The table below lists the lattice parameter a and band gap of 6 crystals of space group I4_1/amd, calculated with WC in GPAW.

\begin{tabular}{lrr}
\hline
crystal & a (Å) & band gap (eV) \\
\hline
HfO2 & 3.998 & 4.321 \\
ZrO2 & 3.991 & 3.906 \\
TiO2 & 3.780 & 2.092 \\
LiInO2 & 4.343 & 1.921 \\
SnO2 & 4.006 & 1.601 \\
Sb & 5.998 & 0.000 \\
\hline
\end{tabular}

As a rule, though not without exception, a crystal with a larger band gap has a smaller lattice parameter a. Compare HfO2 and TiO2: the band gap is 4.321 eV for HfO2 and 2.092 eV for TiO2, so HfO2 has the larger band gap. Its lattice parameter a, however, is larger: 3.998 Å against 3.780 Å.

As a rule, WC underestimates band gaps compared with measurement.